Films with (001) faces: calculated surface energy and mean nearest-neighbour distance

For 12 films with (001) faces I calculated the surface energy and mean nearest-neighbour distance with SevenNet-l3i5 in SevenNet 0.13.0. The results are in the table that follows.

| crystal | crystal structure | film | surface energy (J/m²) | mean nearest-neighbour distance (Å) |
|---|---|---|---|---|
| FeB4(001) | Pnnm | 6.0 Å | 3.1 | 1.78 |
| CaMoO4(001) | I4_1/a | 11.3 Å | 0.4 | 1.90 |
| NbC(001) | rock salt | 6.7 Å | 1.8 | 2.19 |
| Th2CeO6(001) | Immm | 11.7 Å | 1.1 | 2.31 |
| Mn2SiGe(001) | P2_1 | 9.2 Å | 1.7 | 2.36 |
| Co(001) | fcc | 5.2 Å | 2.6 | 2.40 |
| MnFe6(001) | C2/m | 11.3 Å | 2.7 | 2.41 |
| WP(001) | Pnma | 12.5 Å | 1.7 | 2.45 |
| CoCu2(001) | I4/mmm | 22.5 Å | 1.3 | 2.47 |
| BaNi2As2(001) | C2/m | 11.8 Å | 0.6 | 2.49 |
| TiW2(001) | Fmmm | 20.0 Å | 2.9 | 2.69 |
| Hf2Cu(001) | I4/mmm | 5.6 Å | 1.8 | 2.77 |

Of all entries, Hf2Cu(001) shows the largest mean nearest-neighbour distance (2.77 Å), while FeB4(001) shows the smallest mean nearest-neighbour distance (1.78 Å). Comparing surface energy with mean nearest-neighbour distance across these crystals gives no recognisable trend.